**Table of maximum gap near the Fermi level and maximum atomic spin moment for point defects in crystals that contain titanium**

Here are the maximum gap near the Fermi level and maximum atomic spin moment of 8 point defects in crystals that contain titanium, as obtained from WC calculations with GPAW 26.7.0. These runs start from structures that had already been relaxed with PBEsol.

```
crystal     crystal structure                               defect  max. gap near the Fermi level (eV)  max. spin moment of an atom (μB)
TiSiC2                   P3m1            P-doped, cell of 36 atoms                                0.62                              0.11
Mg2TiO4                  Imma  Mg-on-Ti antisite, cell of 28 atoms                                2.46                              0.19
MgTiO3                      –     N-doped, sheet, cell of 30 atoms                                2.06                              0.27
ZrTiO4                 Pmc2_1           Cl-doped, cell of 24 atoms                                2.61                              0.27
Ti3SiO8                 P-4m2           As-doped, cell of 24 atoms                                1.26                              0.29
ZrHfTiGeO8                I-4    Li interstitial, cell of 25 atoms                                3.20                              0.35
TiO2                   P2_1/c         Ti vacancy, cell of 23 atoms                                1.90                              0.48
Hf2TiVO8                   Cm                              6.25% N                                1.67                              0.74
```

P-doped TiSiC2 sits at the low end with a maximum gap near the Fermi level of 0.62 eV, and the Li interstitial in ZrHfTiGeO8 at the high end with 3.20 eV. There is no clear trend between the maximum gap near the Fermi level and the maximum atomic spin moment here.